The band gap and electron affinity of films that contain aluminium

For 7 films that contain aluminium, the band gap and electron affinity were calculated with SCAN using GPAW, and the results are gathered in the following table. Structural relaxation had been performed earlier with PBE, and the resulting crystal structures were used as they were.

```
crystal          crystal structure    film  band gap (eV)  electron affinity (eV)
Al3GaAs3P(010)                  Cm   8.0 Å          1.458                     4.2
Al3As2P(11-20)                P3m1   8.0 Å          1.519                     4.2
AlGa4P5(100)                  Imm2   7.8 Å          1.616                     4.1
AlInS3(10-10)                  R-3   7.3 Å          1.812                     4.9
AlGa2As3(11-20)               P3m1   4.1 Å          1.942                     3.7
GaAlP2(11-20)                 P3m1   7.8 Å          2.083                     3.9
AlN(0001)                 P6_3/mmc  10.5 Å          3.813                     1.7
```

Of all the crystals listed, AlInS3(10-10) shows the largest electron affinity (4.9 eV), while the smallest electron affinity belongs to AlN(0001) (1.7 eV). In most cases, a crystal whose band gap is larger than that of another has the smaller electron affinity of the two, though some pairs depart from this pattern. AlInS3(10-10) runs against this tendency: its band gap of 1.812 eV is larger than that of Al3GaAs3P(010) (1.458 eV), yet its electron affinity, 4.9 eV, is larger than the 4.2 eV found for Al3GaAs3P(010).